**Change in volume per atom and maximum atomic spin moment of point defects in crystals that contain sulfur**

This table holds calculated values for 10 point defects in crystals that contain sulfur. It gives their change in volume per atom and maximum atomic spin moment. rev-vdW-DF2 in VASP 6.6.1 was used.

| crystal | crystal structure | defect | change in volume (%) | max. spin moment of an atom (μB) |
|---|---|---|---|---|
| VWSe2S2 | P3m1 | N-doped, cell of 24 atoms | −0.94 | 0.703 |
| Ge4Se3S | Pm | 6.25% Ga | −0.76 | 0.192 |
| HfVS4 | P-3m1 | Fe-doped, cell of 24 atoms | −0.64 | 2.094 |
| ZrWSeS3 | P3m1 | Fe-doped, cell of 24 atoms | −0.53 | 1.641 |
| WMoSe2S2 | P-6m2 | 11.1% Fe | −0.30 | 1.297 |
| NbSnS4 | P3m1 | Cr-doped, cell of 24 atoms | −0.16 | 2.647 |
| MnPS3 | C2/m | Zn-doped, cell of 30 atoms | −0.02 | 4.177 |
| Ni2SbPS6 | P31m | 25% Cu | 0.16 | 0.444 |
| Bi2S3 | R-3m | 4.76% Sb | 0.86 | 0.117 |
| VMoS4 | P-6m2 | Al-doped, cell of 24 atoms | 1.63 | 0.757 |

The largest value of the change in volume per atom is 1.63 %, for Al-doped VMoS4. The smallest is −0.94 %, for N-doped VWSe2S2. In this table, the change in volume per atom does not follow the maximum atomic spin moment in any clear way.